For 7 silicon vacancies, the maximum shift of a host atom, outward shift of the neighbours and defect formation energy given below were calculated with PET-MAD-S 1.6 in UPET.

```json
[
  {"crystal": "Ti2TaNbSi8", "crystal structure": "Cm", "defect": "Si vacancy (site 2 of 6), cell of 23 atoms", "max. shift of a host atom (Å)": 0.25, "mean outward shift of neighbours (Å)": -0.1, "defect formation energy (eV)": 0.1},
  {"crystal": "BaSrSi4", "crystal structure": "I-4m2", "defect": "Si vacancy (site 1 of 2), cell of 29 atoms", "max. shift of a host atom (Å)": 0.21, "mean outward shift of neighbours (Å)": 0.2, "defect formation energy (eV)": 0.4},
  {"crystal": "Si3Sn", "crystal structure": "R-3m", "defect": "Si vacancy (next to 1 Si and 3 Sn), cell of 31 atoms", "max. shift of a host atom (Å)": 0.36, "mean outward shift of neighbours (Å)": -0.4, "defect formation energy (eV)": 1.5},
  {"crystal": "W3Si5Ge", "crystal structure": "Cm", "defect": "Si vacancy (site 2 of 5), cell of 26 atoms", "max. shift of a host atom (Å)": 0.16, "mean outward shift of neighbours (Å)": 0.0, "defect formation energy (eV)": 1.8},
  {"crystal": "SiGe", "crystal structure": "Pm", "defect": "Si vacancy (site 1 of 4), cell of 31 atoms", "max. shift of a host atom (Å)": 0.44, "mean outward shift of neighbours (Å)": -0.2, "defect formation energy (eV)": 3.5},
  {"crystal": "Si4Ge", "crystal structure": "R-3m", "defect": "Si vacancy (site 2 of 4), cell of 29 atoms", "max. shift of a host atom (Å)": 0.55, "mean outward shift of neighbours (Å)": -0.2, "defect formation energy (eV)": 3.9},
  {"crystal": "BeSiN2", "crystal structure": "I-42d", "defect": "Si vacancy, cell of 31 atoms", "max. shift of a host atom (Å)": 0.67, "mean outward shift of neighbours (Å)": 0.6, "defect formation energy (eV)": 9.7}
]
```

Ordered by defect formation energy, the crystals fall roughly into the same order of maximum shift of a host atom. One departure from this trend concerns the Si vacancy in W3Si5Ge and the Si vacancy in Ti2TaNbSi8. Although the defect formation energy of the Si vacancy in W3Si5Ge is higher (1.8 eV versus 0.1 eV), its maximum shift of a host atom is smaller (0.16 Å versus 0.25 Å). The maximum shift of a host atom ranges from 0.16 Å for the Si vacancy in W3Si5Ge to 0.67 Å for the Si vacancy in BeSiN2. Each defect is neutral, and its energy counts atoms as exchanged with the pure elements.